# Calculated volume per atom and Poisson's ratio of crystals that contain sulfur

Listed here are 16 crystals that contain sulfur with their volume per atom and Poisson's ratio. I obtained every value from MACE-MPA-0 calculations run in MACE.

```
crystal	volume per atom (Å³)	Poisson's ratio
MgHg3S3O (P3m1)	23.62	0.3934
Mn2Cu4PtSnS8 (Amm2)	19.55	0.3857
CdHgSeS (P3m1)	28.64	0.3568
MgCdSeS (P3m1)	26.70	0.3497
GaCu2BS4 (I-42m)	16.60	0.3265
Ga2GeS (I-42d)	22.79	0.3241
Mn4Te2SeS (R3m)	28.66	0.3224
Zn4CdTeS4 (R3m)	23.14	0.3221
MgZn4S5 (I-4)	20.77	0.3219
Zn8SeS6O (F-43m)	19.47	0.3084
TiSn3Te4S4 (C2/m)	28.46	0.3051
Ga2Cu2Te3S (Pc)	25.95	0.3037
MnSnS3 (R3)	21.97	0.2972
Lu3ScS4 (Pm-3m)	19.26	0.2953
Rb4VS4 (P-43m)	32.52	0.2903
Na4Mg2SeS3 (Fmm2)	26.49	0.2884
```

Sorting by volume per atom does not bring the Poisson's ratio into any clear order. I find the largest value of Poisson's ratio for MgHg3S3O, 0.3934, and the smallest for Na4Mg2SeS3, 0.2884.